## Survey of density, mean nearest-neighbour distance and formation energy across crystals that contain germanium

For 9 crystals that contain germanium, the density, mean nearest-neighbour distance and formation energy were calculated with PBE using CP2K 2026.2, and the results are collected in the table below. Mean atomic masses are included for reference. They are fixed by the composition and do not come from the calculations.

```json
[
  {"crystal": "TaSi2Ge2C", "structure": "Cm", "density (g/cm³)": 6.22, "mean nearest-neighbour distance (Å)": 2.10, "mean atomic mass (u)": 65.73, "formation energy (eV/atom)": 0.3284},
  {"crystal": "SiGe7Sn2", "structure": "R3m", "density (g/cm³)": 4.93, "mean nearest-neighbour distance (Å)": 2.51, "mean atomic mass (u)": 77.39, "formation energy (eV/atom)": 0.0655},
  {"crystal": "Ti4Al3Si4Ge", "structure": "C2", "density (g/cm³)": 4.13, "mean nearest-neighbour distance (Å)": 2.60, "mean atomic mass (u)": 38.12, "formation energy (eV/atom)": -0.4098},
  {"crystal": "Ni2Ru2Si3Ge", "structure": "Pm", "density (g/cm³)": 7.40, "mean nearest-neighbour distance (Å)": 2.37, "mean atomic mass (u)": 59.55, "formation energy (eV/atom)": -0.4736},
  {"crystal": "PtRuSiGe", "structure": "Pm", "density (g/cm³)": 10.79, "mean nearest-neighbour distance (Å)": 2.45, "mean atomic mass (u)": 99.22, "formation energy (eV/atom)": -0.4966},
  {"crystal": "Ti4Ni4Si2GeSn", "structure": "Pm", "density (g/cm³)": 6.48, "mean nearest-neighbour distance (Å)": 2.43, "mean atomic mass (u)": 56.15, "formation energy (eV/atom)": -0.6239},
  {"crystal": "ZrGeSn2O8", "structure": "I-4", "density (g/cm³)": 6.38, "mean nearest-neighbour distance (Å)": 1.96, "mean atomic mass (u)": 44.11, "formation energy (eV/atom)": -1.8544},
  {"crystal": "Ti2GePbO6", "structure": "I4mm", "density (g/cm³)": 5.58, "mean nearest-neighbour distance (Å)": 1.96, "mean atomic mass (u)": 47.16, "formation energy (eV/atom)": -2.2790},
  {"crystal": "NaTaGeO5", "structure": "C2/c", "density (g/cm³)": 5.59, "mean nearest-neighbour distance (Å)": 1.89, "mean atomic mass (u)": 44.57, "formation energy (eV/atom)": -2.3025}
]
```

The largest mean nearest-neighbour distance in the table belongs to Ti4Al3Si4Ge (2.60 Å). The smallest mean nearest-neighbour distance belongs to NaTaGeO5 (1.89 Å). There is a general tendency for the formation energy to be higher where the mean nearest-neighbour distance is larger, although the pattern is not strict. PtRuSiGe and TaSi2Ge2C illustrate an exception: the mean nearest-neighbour distance of PtRuSiGe (2.45 Å) is larger than that of TaSi2Ge2C (2.10 Å), but the formation energy of PtRuSiGe (-0.4966 eV/atom) is lower than that of TaSi2Ge2C (0.3284 eV/atom).